The table lists bulk modulus and Young's modulus for 12 crystals of space group P4/mmm that contain palladium, calculated with PBEsol in VASP.

```
crystal,bulk modulus (GPa),Young's modulus (GPa)
PdIr,294.57,347
PdRu,272.73,331
FeNiPd2,203.13,229
HfAlPd2,166.82,114
CuPd2Sn,166.16,145
Zr2NiPd,151.91,40
SrPdO2,122.39,157
LiScPd2,108.60,115
LaPdPb2,72.75,71
BaPd2Bi2,59.40,63
K2PdBr4,12.27,18
Rb2PdBr4,10.89,16
```

By and large, the crystals with the higher Young's modulus are also those with the higher bulk modulus. Against this tendency, the Young's modulus of SrPdO2 exceeds that of HfAlPd2 (157 GPa against 114 GPa), while its bulk modulus is lower: 122.39 GPa against 166.82 GPa. The highest bulk modulus belongs to PdIr (294.57 GPa), the lowest to Rb2PdBr4 (10.89 GPa).